# The density and lattice parameter a of crystals with the zinc-blende structure

Below are calculated values for 14 crystals with the zinc-blende structure. The table gives the density and lattice parameter a, computed with rSCAN in GPAW. The mean atomic mass is not a result of the calculations. It follows from the formula.

| crystal | density (g/cm³) | mean atomic mass (u) | a (Å) |
|---|---|---|---|
| AlN | 3.26 | 20 | 4.369 |
| BP | 2.98 | 21 | 4.532 |
| ZnO | 5.75 | 41 | 4.547 |
| GaN | 5.95 | 42 | 4.539 |
| GeC | 5.89 | 42 | 4.570 |
| CoSi | 4.46 | 44 | 5.060 |
| SiGe | 3.90 | 50 | 5.554 |
| AgCl | 4.43 | 72 | 5.988 |
| CdSe | 5.54 | 96 | 6.123 |
| InSb | 5.62 | 118 | 6.540 |
| CdTe | 5.70 | 120 | 6.541 |
| GaBi | 7.24 | 139 | 6.348 |
| BiSb | 6.12 | 165 | 7.108 |
| BiTe | 6.00 | 168 | 7.197 |

The largest lattice parameter a belongs to BiTe, at 7.197 Å. The smallest belongs to AlN, at 4.369 Å. As a tendency, the lattice parameter a is larger in crystals whose mean atomic mass is higher. An exception to the trend: GaN has a higher mean atomic mass than ZnO (42 u against 41 u), but a smaller lattice parameter a (4.539 Å against 4.547 Å).